**Calculated band gap, ionisation energy and electron affinity of films with (110) faces**

For 12 films with (110) faces, the band gap, ionisation energy and electron affinity given below were calculated with r2SCAN+D4 using VASP 6.6.1. All structures had been relaxed with PBE prior to the calculations reported here.

\begin{tabular}{lrrrrr}
\hline
crystal & crystal structure & film & band gap (eV) & ionisation energy (eV) & electron affinity (eV) \\
\hline
CsI(110) & – & 11 Å, Cs at the surface & 4.12 & 5.40 & 1.284 \\
KI(110) & CsCl type & 15.4 Å & 3.74 & 5.28 & 1.540 \\
CsTlI2(110) & – & 11 Å, Tl at the surface & 3.16 & 6.05 & 2.887 \\
MgO(110) & zinc blende & 4.9 Å & 3.01 & 5.46 & 2.451 \\
AlP(110) & – & 8 Å, P at the surface & 1.79 & 6.05 & 4.269 \\
CsAu(110) & CsCl type & 15.5 Å & 1.65 & 3.92 & 2.275 \\
CdSe(110) & zinc blende & 11.0 Å & 1.59 & 5.98 & 4.390 \\
Al2AsP(110) & – & 8 Å, As at the surface & 1.52 & 5.76 & 4.232 \\
AlB2P3(110) & Cmc2\_1 & 10.3 Å & 1.26 & 5.33 & 4.064 \\
Al2PN(110) & – & 8 Å, N at the surface & 1.01 & 5.13 & 4.122 \\
CdO(110) & zinc blende & 9.1 Å & 0.78 & 5.87 & 5.091 \\
Al2SbP(110) & – & 8 Å, Sb at the surface & 0.39 & 4.58 & 4.192 \\
\hline
\end{tabular}

A larger band gap tends to go with a smaller electron affinity, although not in every case. AlP(110) has a larger band gap than AlB2P3(110) (1.79 eV against 1.26 eV), yet its electron affinity is larger, at 4.269 eV against 4.064 eV. The tendency is also broken by CdSe(110) and Al2PN(110), since the larger band gap belongs to CdSe(110) (1.59 eV, against 1.01 eV for Al2PN(110)) while CdSe(110) has the larger electron affinity (4.390 eV, against 4.122 eV). The electron affinity ranges from 1.284 eV for CsI(110) to 5.091 eV for CdO(110).